### Results for crystals that contain titanium: net spin moments per atom

For this sheet I ran r2SCAN+rVV10 calculations in VASP 6.6.1 on 11 crystals that contain titanium. The table gives the resulting net spin moments per atom. The geometries come from a prior relaxation with r2SCAN. I obtained the mean atomic mass from the formula of each crystal, not from the calculations.

| crystal | structure | net moment per atom (μB) | mean atomic mass (u) |
|---|---|---|---|
| Y3TiO6 | P-62m | 0.09 | 41.1 |
| TiRu2BiO6 | R3 | 0.10 | 55.5 |
| Sc2TiBiO6 | R3 | 0.10 | 44.3 |
| HfTiTaO6 | Imm2 | 0.11 | 55.9 |
| TiTaO4 | Cmmm | 0.14 | 48.8 |
| HfTi2MoO8 | Imm2 | 0.17 | 41.5 |
| Ti2VWO8 | Cmm2 | 0.25 | 38.2 |
| Ti2Cr2CuAgS8 | Imm2 | 0.43 | 44.8 |
| TiCl2 | fluorite | 0.67 | 39.6 |
| TiF2 | fluorite | 0.67 | 28.6 |
| TiBr2 | fluorite | 0.67 | 69.2 |

- The mean atomic mass and the net spin moment per atom do not appear to be related in any clear way here.
- The mean atomic mass is nearly the same for Sc2TiBiO6 and Ti2Cr2CuAgS8 (44.3 u and 44.8 u), yet their net spin moments per atom differ clearly: 0.10 μB and 0.43 μB.
- The mean net spin moment per atom is 0.14 μB among the 7 crystals that contain oxygen and 0.61 μB among the others.